What the table holds is the ionisation energy, band gap and surface energy of 18 films that contain cadmium, and every value comes from a PBEsol calculation run in VASP.

<table>
<tr><th>crystal</th><th>crystal structure</th><th>film</th><th>ionisation energy (eV)</th><th>band gap (eV)</th><th>surface energy (J/m²)</th></tr>
<tr><td>Zn3Cd2S5(11-20)</td><td>R3m</td><td>3.9 Å</td><td>6.14</td><td>2.6</td><td>0.347</td></tr>
<tr><td>ZnCd2S3(100)</td><td>C2</td><td>12.0 Å</td><td>6.02</td><td>1.7</td><td>0.452</td></tr>
<tr><td>Cd5SeS4(100)</td><td>Imm2</td><td>6.2 Å</td><td>5.82</td><td>1.7</td><td>0.436</td></tr>
<tr><td>Cd3Se2S(010)</td><td>Imm2</td><td>19.1 Å</td><td>5.76</td><td>1.0</td><td>0.338</td></tr>
<tr><td>AlCdAsSe(11-20)</td><td>R3m</td><td>8.2 Å</td><td>5.63</td><td>1.7</td><td>0.506</td></tr>
<tr><td>MgZn2CdO4(11-20)</td><td>P3m1</td><td>8.3 Å</td><td>5.62</td><td>1.1</td><td>0.946</td></tr>
<tr><td>Mg3Zn2CdTe6(10-10)</td><td>P31m</td><td>20.1 Å</td><td>5.50</td><td>1.7</td><td>0.297</td></tr>
<tr><td>MgZn2Cd2Te5(010)</td><td>Imm2</td><td>4.5 Å</td><td>5.44</td><td>2.1</td><td>0.264</td></tr>
<tr><td>Cd2PCl(11-20)</td><td>P3m1</td><td>6.4 Å</td><td>5.43</td><td>1.2</td><td>0.266</td></tr>
<tr><td>Cd2SeS(110)</td><td>P4/mmm</td><td>5.5 Å</td><td>5.29</td><td>0.7</td><td>0.267</td></tr>
<tr><td>CdTe(110)</td><td>zinc blende</td><td>16.1 Å</td><td>5.24</td><td>1.1</td><td>0.276</td></tr>
<tr><td>HgCdTe2(11-20)</td><td>R3m</td><td>6.9 Å</td><td>5.06</td><td>1.0</td><td>0.243</td></tr>
<tr><td>CdHg4Te5(11-20)</td><td>R3m</td><td>9.2 Å</td><td>4.98</td><td>0.7</td><td>0.191</td></tr>
<tr><td>Ga4CdSb4S(11-20)</td><td>R3m</td><td>6.4 Å</td><td>4.80</td><td>0.3</td><td>0.532</td></tr>
<tr><td>Cd2As3I(001)</td><td>C2/c</td><td>7.8 Å</td><td>4.78</td><td>0.4</td><td>0.519</td></tr>
<tr><td>CdPbS2(11-20)</td><td>R-3m</td><td>6.0 Å</td><td>4.66</td><td>0.5</td><td>0.579</td></tr>
<tr><td>SrCd2SbP(11-20)</td><td>P3m1</td><td>6.8 Å</td><td>4.10</td><td>0.4</td><td>0.604</td></tr>
<tr><td>KCdSb(100)</td><td>P4/nmm</td><td>4.8 Å</td><td>2.94</td><td>0.6</td><td>0.363</td></tr>
</table>

Nothing in the table has an ionisation energy above that of Zn3Cd2S5(11-20), 6.14 eV, or below that of KCdSb(100), 2.94 eV. There's a trend here: go to a larger band gap and the ionisation energy tends to be higher too. Not every pair fits. With 2.1 eV, MgZn2Cd2Te5(010) has a larger band gap than Cd3Se2S(010) (1.0 eV), and still its ionisation energy of 5.44 eV is lower than that of Cd3Se2S(010), 5.76 eV. On average, the 3 crystals that contain antimony come to an ionisation energy of 3.95 eV, while the remaining crystals average 5.42 eV.